# Table of maximum atomic spin moment and density of states near the Fermi level for crystals that contain copper

Below you'll find 21 crystals that contain copper with their maximum atomic spin moment and density of states near the Fermi level. These are calculated values. The method was r2SCAN, run in GPAW.

| crystal | max. spin moment of an atom (μB) | DOS within 0.2 eV of the Fermi level (states/eV per atom) |
|---|---|---|
| AlCoCu (half-Heusler) | 1.589 | 1.2 |
| Zn2CdCuO4 (P3m1) | 0.642 | 0.2 |
| CoCuAgIr (P3m1) | 2.123 | 0.6 |
| CuClF (half-Heusler) | 0.585 | 1.4 |
| SrCu3O4 (P4/mmm) | 0.586 | 0.3 |
| AlCuRu (Imma) | 1.044 | 0.5 |
| Ti2Cu5AgMo2 (P4mm) | 0.295 | 0.4 |
| BaCuO2 (Pmma) | 0.533 | 0.3 |
| CoCu8 (I4/mmm) | 1.771 | 0.3 |
| NiCu9 (P-6m2) | 0.351 | 0.4 |
| CuF (I4/mmm) | 0.074 | 0.5 |
| MgCdCu2O4 (Pm) | 0.684 | 0.3 |
| MnCu2Sn (Cmcm) | 3.811 | 0.4 |
| Ti2Ta2Cu5Ag (P4mm) | 0.307 | 0.6 |
| CoCu (NiAs type) | 1.944 | 0.5 |
| Al5CoNi3Cu (P4mm) | 0.788 | 0.3 |
| CoCu2 (fluorite) | 1.922 | 0.4 |
| AlCoCu (Pmmm) | 1.929 | 0.5 |
| FeCu2H6 (Fm-3m) | 1.364 | 0.4 |
| MnInCu2 (Heusler) | 3.878 | 0.3 |
| CdCuSiGeO6 (R3) | 0.647 | 0.3 |

- The largest maximum atomic spin moment belongs to MnInCu2, with 3.878 μB. The smallest belongs to CuF, with 0.074 μB.
- In this set, the density of states near the Fermi level doesn't follow the maximum atomic spin moment in any clear direction.
- The maximum atomic spin moment hardly differs between CuClF and SrCu3O4 (0.585 μB and 0.586 μB). The density of states near the Fermi level does: 1.4 states/eV per atom for CuClF, 0.3 states/eV per atom for SrCu3O4.